This table gathers calculated values of density and mean nearest-neighbour distance for 13 crystals of space group Fm-3m. The calculations used SevenNet-l3i5 and were run in SevenNet. The mean atomic mass is set by the formula, not by the calculations.

| crystal | mean atomic mass (u) | density (g/cm³) | mean nearest-neighbour distance (Å) |
|---|---|---|---|
| NiWPb2O6 | 75.29 | 9.557 | 2.1440 |
| TiSnPb2O6 | 67.70 | 8.446 | 2.1661 |
| Ba2NiWO6 | 61.32 | 7.383 | 2.1680 |
| Ba2TaFeO6 | 60.74 | 7.324 | 2.2000 |
| Mn3Ga | 58.63 | 8.117 | 2.4977 |
| TaFeSn2O6 | 57.02 | 7.319 | 2.1633 |
| Lu2TiCoO6 | 55.27 | 8.381 | 2.0550 |
| NaLaSn2O6 | 49.53 | 6.090 | 2.2047 |
| Sr2FeSnO6 | 44.58 | 5.643 | 2.1608 |
| Sr2MgTeO6 | 42.31 | 5.459 | 2.1302 |
| Y2AlFeO6 | 35.66 | 5.460 | 2.0210 |
| Mg6FeNiO8 | 24.27 | 4.152 | 2.1219 |
| Li3As | 23.94 | 2.766 | 2.6527 |

Among these crystals, NiWPb2O6 has the highest density (9.557 g/cm³) and Li3As the lowest (2.766 g/cm³). As a general tendency, the mean atomic mass is higher in crystals whose density is higher.

The trend does not hold for Lu2TiCoO6 and Ba2TaFeO6. Although Lu2TiCoO6 has the higher density (8.381 g/cm³ versus 7.324 g/cm³), its mean atomic mass of 55.27 u is lower than the 60.74 u of Ba2TaFeO6. The lower density of Ba2TaFeO6 compared with Lu2TiCoO6 follows from its volume per atom of 13.77 Å³ against 10.95 Å³, which outweighs its heavier atoms.